Computed values for crystals that contain gallium: volume per atom, bulk modulus and Poisson's ratio

Calculations with SevenNet-l3i5 in SevenNet give the volume per atom, bulk modulus and Poisson's ratio for each of the 12 crystals that contain gallium in the table.

| crystal | structure | volume per atom (Å³) | bulk modulus (GPa) | Poisson's ratio |
|---|---|---|---|---|
| Al3Ga3AsP5 | Cm | 21.192 | 77.43 | 0.2841 |
| GaInSe2 | P2/m | 24.468 | 42.79 | 0.2968 |
| ScAlGaN3 | Imm2 | 10.036 | 214.59 | 0.2999 |
| GaInSb2 | R3m | 33.321 | 32.09 | 0.3034 |
| GaBiO3 | Imma | 12.086 | 148.84 | 0.3297 |
| GaInS2 | P4/mmm | 20.760 | 58.29 | 0.3299 |
| AlGa3Cu4O8 | C2/m | 11.062 | 157.32 | 0.3349 |
| Zn2GaAgS4 | Pmn2_1 | 21.189 | 63.71 | 0.3395 |
| Ga2InBiO6 | P-3m1 | 12.895 | 155.82 | 0.3395 |
| Al3GaIn4S12 | R3 | 20.260 | 78.95 | 0.3640 |
| Y3GaCu4O8 | C2/m | 14.576 | 114.47 | 0.3672 |
| HfGa6W | C2/m | 16.150 | 112.21 | 0.4144 |

As a tendency, a higher bulk modulus goes with a smaller volume per atom. A few crystals may depart from it. Compare Al3Ga3AsP5 with GaInS2: the bulk modulus is higher for Al3Ga3AsP5 (77.43 GPa) than for GaInS2 (58.29 GPa), while the volume per atom of Al3Ga3AsP5 (21.192 Å³) is larger than that of GaInS2 (20.760 Å³). This is an exception to the tendency.